Calculated values of density, lattice parameter a and band gap are reported here for 8 crystals of space group P6_422. They were obtained with CP2K at the LDA level. We note that the mean atomic mass follows from the composition and was not computed.

| crystal | density (g/cm³) | a (Å) | mean atomic mass (u) | band gap (eV) |
|---|---|---|---|---|
| SiO2 | 2.5 | 5.0190 | 20.0 | 7.0 |
| MgTe | 4.3 | 4.4180 | 76.0 | 1.5 |
| VSi2 | 4.9 | 4.4930 | 35.7 | 0.0 |
| ZnSe | 6.1 | 3.9173 | 72.2 | 0.6 |
| AlPO4 | 2.4 | 5.0895 | 20.3 | 5.5 |
| ZnTe | 6.5 | 4.2385 | 96.5 | 0.6 |
| TiO2 | 2.3 | 5.6456 | 26.6 | 3.4 |
| CrSi2 | 5.3 | 4.3255 | 36.1 | 0.3 |

Across the table, the band gap is largest for SiO2 (7.0 eV) and smallest for VSi2 (0.0 eV). In most cases, a crystal whose density is higher has a band gap that is smaller. ZnTe and VSi2 provide a counterexample. The density of ZnTe is higher (6.5 g/cm³ against 4.9 g/cm³), but the band gap of ZnTe is larger (0.6 eV against 0.0 eV). Averaged over the 3 crystals that contain oxygen, the band gap is 5.3 eV. For the other crystals the average is 0.6 eV.